## Films that contain germanium: calculated ionisation energy, band gap and mean nearest-neighbour distance

Here you find 9 films that contain germanium with their ionisation energy, band gap and mean nearest-neighbour distance, each calculated with PBE in the unnamed code.

| crystal | crystal structure | film | ionisation energy (eV) | band gap (eV) | mean nearest-neighbour distance (Å) |
|---|---|---|---|---|---|
| GeSnSb2Te5(010) | Cm | 6.2 Å | 4.54 | 0.8 | 2.81 |
| GePb4C3(11-20) | P3m1 | 3.9 Å | 4.70 | 0.7 | 2.27 |
| Si3Ge2SnC2(11-20) | P3m1 | 3.6 Å | 4.67 | 0.7 | 1.98 |
| Zn3GeO4(11-20) | R3m | 5.1 Å | 5.75 | 1.4 | 1.90 |
| HfGeO4(001) | I4_1/a | 10.6 Å | 7.51 | 3.5 | 1.85 |
| Si2GeO6(001) | – | 8 Å, Ge at the surface | 6.26 | 1.1 | 1.77 |
| Ga2SiGeO7(010) | Cm | 8.1 Å | 7.35 | 1.9 | 1.75 |
| SiGe6C(11-20) | P3m1 | 3.9 Å | 4.63 | 0.5 | 2.21 |
| GeSn4C3(11-20) | R3m | 3.8 Å | 4.81 | 0.6 | 2.16 |

Sort the table by mean nearest-neighbour distance, and the ionisation energy mostly decreases along it. GePb4C3(11-20) and Si3Ge2SnC2(11-20) go against the tendency. The mean nearest-neighbour distance of GePb4C3(11-20) is larger (2.27 Å, compared with 1.98 Å), and still its ionisation energy is higher: 4.70 eV compared with 4.67 eV.